**Mean nearest-neighbour distance, density and band gap of crystals that contain oxygen**

Listed below are the mean nearest-neighbour distance, density and band gap of 10 crystals that contain oxygen, as calculated with optB88-vdW in SIESTA 5.4.2.

| crystal | structure | mean nearest-neighbour distance (Å) | density (g/cm³) | band gap (eV) |
|---|---|---|---|---|
| ZrHfGe2O6 | Pmm2 | 2.073 | 6.004 | 1.5 |
| PbO | Pbcm | 2.306 | 9.243 | 1.9 |
| HfTi3O8 | C2/m | 1.975 | 5.604 | 1.9 |
| Hf2TiGeO8 | P2 | 1.952 | 6.543 | 3.0 |
| YInSi2O7 | C2 | 1.752 | 4.400 | 3.4 |
| Ba3VRhO7 | I4mm | 2.152 | 6.493 | 0.0 |
| YAlO3 | Pnma | 1.992 | 5.198 | 5.6 |
| Li2NbBiO6 | R3 | 2.050 | 5.585 | 1.1 |
| ZnPbO2 | P4mm | 2.141 | 7.770 | 1.7 |
| BaSn3Pb2O9 | P4/mmm | 2.252 | 8.047 | 0.3 |

Crystals with a higher density mostly have a larger mean nearest-neighbour distance as well, though the rule does not hold for every pair. Against this tendency, Hf2TiGeO8 has a higher density than Li2NbBiO6 (6.543 g/cm³ against 5.585 g/cm³) but a smaller mean nearest-neighbour distance (1.952 Å against 2.050 Å). Of all entries, PbO has the highest density (9.243 g/cm³) and YInSi2O7 the lowest (4.400 g/cm³).